# Films that contain tungsten and their calculated work function, maximum atomic spin moment and density of states near the Fermi level

The following table summarises the work function, maximum atomic spin moment and density of states near the Fermi level of 16 films that contain tungsten, each calculated with PBEsol as implemented in GPAW 26.7.0.

```
crystal          crystal structure                     film  work function (eV)  max. spin moment of an atom (μB)  DOS within 0.2 eV of the Fermi level (states/eV per atom)
TiNi2W(110)                 P4/mmm                    3.7 Å               4.158                             0.000                                                       1.15
CoWSi(110)                       –    8 Å, W at the surface               5.154                             0.266                                                       0.91
Co3W2Si4(111)                    –    9 Å, W at the surface               4.361                             0.343                                                       0.45
Zr3VW2C6(11-20)                  –    9 Å, V at the surface               3.509                             0.531                                                       0.37
Cr3W2B10(11-20)                  –    7 Å, W at the surface               5.190                             0.654                                                       0.68
VWSi4(0001)                      –    9 Å, V at the surface               4.168                             0.698                                                       0.61
HfCo2Ni2W(100)                   –   8 Å, Co at the surface               4.567                             0.705                                                       0.85
VWSi3Ge(010)                  Amm2                    6.8 Å               4.315                             0.735                                                       0.79
VW2Si6(010)                   Immm                    3.9 Å               4.432                             0.773                                                       1.16
V2W5Si5Ge3(100)                  –    8 Å, V at the surface               4.555                             0.948                                                       0.69
CoW2(110)                        –  13 Å, Co at the surface               4.377                             1.043                                                       1.19
FeCo2WP2(100)               Pmn2_1                    5.4 Å               4.869                             1.304                                                       0.95
Fe3W(111)               Cu3Au type                    6.2 Å               5.287                             1.540                                                       1.29
FeW3(110)                    Fm-3m                    8.7 Å               4.892                             1.973                                                       1.03
MnW(010)                      Cmm2                    4.2 Å               4.834                             2.280                                                       1.33
Fe2Co3W(010)                     –   12 Å, W at the surface               4.952                             2.565                                                       1.20
```

The maximum atomic spin moment is largest for Fe2Co3W(010) (2.565 μB) and smallest for TiNi2W(110) (0.000 μB). In most cases, a higher density of states near the Fermi level goes together with a larger maximum atomic spin moment. The trend does not hold for TiNi2W(110) and V2W5Si5Ge3(100). Although TiNi2W(110) has the higher density of states near the Fermi level of the two (1.15 states/eV per atom against 0.69 states/eV per atom), its maximum atomic spin moment is smaller than that of V2W5Si5Ge3(100) (0.000 μB against 0.948 μB). CoW2(110) and Fe2Co3W(010) have nearly the same density of states near the Fermi level (1.19 states/eV per atom and 1.20 states/eV per atom), but their maximum atomic spin moment differs clearly: 1.043 μB for CoW2(110) and 2.565 μB for Fe2Co3W(010).